# Results for crystals that contain tin: density, volume per atom, band gap and effective electron mass

The table lists the density, volume per atom, band gap and effective electron mass of 10 crystals that contain tin, calculated with r2SCAN in VASP.

| crystal | density (g/cm³) | volume per atom (Å³) | band gap (eV) | electron mass (mₑ) |
|---|---|---|---|---|
| Sn2Sb2O7 (Fd-3m) | 6.77 | 13.2 | 2.387 | 0.4 |
| Ba3Ti2SnO9 (Amm2) | 6.34 | 13.4 | 2.757 | 0.9 |
| Ba2Zr3SnO9 (P4/mmm) | 6.11 | 14.7 | 3.541 | 1.0 |
| Zr3SnO8 (Immm) | 5.66 | 12.7 | 3.187 | 0.7 |
| Mg2GeSnO6 (C2/m) | 5.59 | 10.0 | 3.134 | 0.3 |
| Sn2SeS3 (Imm2) | 4.65 | 24.5 | 1.037 | 0.4 |
| HfTiSn2S8 (C2/m) | 4.40 | 22.7 | 0.505 | 0.3 |
| Rb2SnI6 (P2_1/c) | 4.36 | 44.4 | 0.960 | 0.6 |
| Li2SnF6 (P-31m) | 4.31 | 10.5 | 6.256 | 0.8 |
| KLiSnN2 (P-4m2) | 3.73 | 17.1 | 0.870 | 0.2 |

At the extremes of band gap lie Li2SnF6, with 6.256 eV, and HfTiSn2S8, with 0.505 eV. In most cases, the band gap is smaller where the volume per atom is larger. The trend does not hold for Ba2Zr3SnO9 and Sn2Sb2O7. Although the volume per atom of Ba2Zr3SnO9 is larger (14.7 Å³ versus 13.2 Å³), its band gap, 3.541 eV, is larger than that of Sn2Sb2O7, 2.387 eV.